The transverse speed of sound, longitudinal speed of sound and lattice parameter a of crystals of space group P-4m2 that contain selenium

The table below lists the transverse speed of sound, longitudinal speed of sound and lattice parameter a of 7 crystals of space group P-4m2 that contain selenium, all of which were calculated with SevenNet-l3i5 in SevenNet 0.13.0.

| crystal | transverse speed of sound (km/s) | longitudinal speed of sound (km/s) | a (Å) |
|---|---|---|---|
| Sc3AgAs2Se2 | 1.432 | 3.709 | 4.33 |
| Cd2TeSe | 1.512 | 3.144 | 4.54 |
| In3AgAs2Se2 | 1.794 | 3.639 | 4.35 |
| LiInSe2 | 1.819 | 3.411 | 4.21 |
| Al3AgAs2Se2 | 1.897 | 4.256 | 4.03 |
| Li2VSe2 | 1.908 | 3.684 | 4.23 |
| Zn2SeS | 2.360 | 4.647 | 3.96 |

Of all the entries, Cd2TeSe shows the largest lattice parameter a, namely 4.54 Å, and Zn2SeS the smallest, namely 3.96 Å. There is a general tendency for the lattice parameter a to be smaller where the transverse speed of sound is higher, even if not every crystal follows it. This tendency does not hold everywhere. Cd2TeSe has a higher transverse speed of sound than Sc3AgAs2Se2 (1.512 km/s against 1.432 km/s), yet its lattice parameter a of 4.54 Å is larger than the 4.33 Å of Sc3AgAs2Se2.